For 18 crystals that contain magnesium, the band gap and formation energy were calculated with PBE, using GPAW 26.7.0. The values are collected below. Mean atomic masses are given for comparison. They follow from the formula and are not an output of the calculations.

| crystal | band gap (eV) | mean atomic mass (u) | formation energy (eV/atom) |
|---|---|---|---|
| MgCd5As4 (P-42m) | 0.00 | 88.60 | -0.02 |
| Mg2Zn (R32) | 0.00 | 38.00 | 0.00 |
| MgAg4Ge (P-6m2) | 0.00 | 88.07 | -0.02 |
| MgZnI4 (I4_1/amd) | 0.00 | 99.55 | -0.40 |
| MgZr11Si8 (P4/m) | 0.00 | 62.62 | -0.85 |
| CaMgPt6O8 (Pm-3) | 0.00 | 85.18 | -0.92 |
| MgNi2Sn (Heusler) | 0.00 | 65.10 | -0.27 |
| SrMgB8 (Pmn2_1) | 0.00 | 19.84 | -0.12 |
| Mg3ZnSe4 (Pm-3m) | 0.00 | 56.77 | -1.02 |
| CaMg4Sc (P-6m2) | 0.00 | 30.38 | -0.03 |
| MgZn4O8 (F-43m) | 0.00 | 31.83 | -0.74 |
| CaMg2Al2 (Cm) | 0.00 | 28.53 | -0.07 |
| MgCd2Se2S (P-3m1) | 0.37 | 73.19 | -0.73 |
| MgMnSe2 (Fd-3m) | 0.80 | 59.30 | -0.78 |
| Mg2GeSe3 (P-3m1) | 0.96 | 59.69 | -0.88 |
| MgZnO2 (I4_1/amd) | 1.76 | 30.42 | -1.99 |
| MgTiO3 (P4mm) | 2.95 | 24.03 | -2.72 |
| Mg3ZnO4 (Cmmm) | 3.20 | 25.29 | -2.34 |

No crystal here has a formation energy above that of Mg2Zn, which is 0.00 eV/atom, and none has one below that of MgTiO3, which is -2.72 eV/atom. On the whole, the formation energy falls as the band gap rises: where the band gap is larger, the formation energy tends to be lower. One case against the tendency: MgCd2Se2S has a band gap of 0.37 eV and Mg3ZnSe4 one of 0.00 eV, but the formation energy of MgCd2Se2S (-0.73 eV/atom) is higher than that of Mg3ZnSe4 (-1.02 eV/atom). Split by whether they contain oxygen, the crystals give mean formation energies of -1.74 eV/atom (the 5 that do) and -0.40 eV/atom (the rest).